### Table of band gaps for crystals of space group I4/mmm

This table gives the band gaps of 8 crystals of space group I4/mmm. The values come from vdW-DF-cx calculations run in SIESTA 5.4.2. A prior relaxation with r2SCAN provided the structures for these calculations. The column with the mean atomic mass comes from the formula alone.

| crystal | mean atomic mass (u) | band gap (eV) |
|---|---|---|
| KAgO | 54.3 | 1.54 |
| NbAl3 | 43.5 | 0.00 |
| Hf2Mo | 151.0 | 0.00 |
| RbAgO | 69.8 | 1.47 |
| CsAgO | 85.6 | 1.48 |
| HfAl3 | 64.9 | 0.00 |
| NaAgO | 49.0 | 1.32 |
| SrPd2Ge2 | 89.1 | 0.00 |

The mean atomic mass varies without a clear pattern when the crystals are compared by band gap. Consider the series NaAgO 1.32 eV, KAgO 1.54 eV, RbAgO 1.47 eV, CsAgO 1.48 eV. One element moves down its group, but the band gap shows no steady trend. Split the table by whether the crystals contain oxygen. The 4 that do have a mean band gap of 1.45 eV. The others average 0.00 eV.